Crystals of space group P4/nmm that contain arsenic compared by lattice parameter a and elastic constant C13

This table covers 6 crystals of space group P4/nmm that contain arsenic. It shows lattice parameter a and elastic constant C13. Each value is a PBEsol result from the unnamed code.

```
crystal,a (Å),C13 (GPa)
WSiAs,3.4532,137.12
MoSiAs,3.4383,119.96
ThAs2,4.0770,67.60
LaMnAs,3.9966,63.24
LiMgAs,3.9261,24.92
NaMgAs,4.3784,19.69
```

Lattice parameter a spans from 3.4383 Å for MoSiAs to 4.3784 Å for NaMgAs. So NaMgAs has the largest lattice parameter a and MoSiAs the smallest lattice parameter a. Look at lattice parameter a and elastic constant C13 side by side. A larger lattice parameter a usually comes with a lower elastic constant C13. ThAs2 goes against this. Its lattice parameter a is larger than that of LiMgAs, 4.0770 Å against 3.9261 Å. Yet its elastic constant C13 is higher: 67.60 GPa against 24.92 GPa.